**Germanium-doped crystals: change in volume per atom, distance to the site's neighbours and substitution energy**

We calculated the change in volume per atom, distance to the site's neighbours and substitution energy of 6 germanium-doped crystals with r2SCAN, using the unnamed code, and collect the values below.

| crystal | crystal structure | defect | change in volume (%) | mean distance to neighbours (Å) | substitution energy (eV) |
|---|---|---|---|---|---|
| Ta2O5 | C2/c | Ge-doped, cell of 28 atoms | -1.6 | 1.905 | 7.31 |
| Y3AlN4 | R-3m | Ge-doped, cell of 32 atoms | 5.4 | 2.627 | 6.63 |
| AlN | zinc blende | Ge-doped, cell of 54 atoms | 0.1 | 1.882 | 4.63 |
| InTlP2 | Cm | Ge-doped, −2% biaxial strain in the (11-20) plane, cell of 36 atoms | -0.3 | 2.408 | 1.37 |
| NbAlRu2 | Heusler | Ge-doped, cell of 32 atoms | -0.2 | 2.665 | 1.27 |
| LaGa2PtIr | Cmme | Ge-doped, cell of 30 atoms | -0.1 | 2.475 | -0.15 |

Sorting the crystals by distance to the site's neighbours gives no recognizable pattern in the change in volume per atom. Of all entries, Ge-doped Y3AlN4 has the largest change in volume per atom, 5.4 %, and Ge-doped Ta2O5 the smallest, -1.6 %. The pure elements serve as the source and sink of atoms for the defect energies, and the defects carry no charge.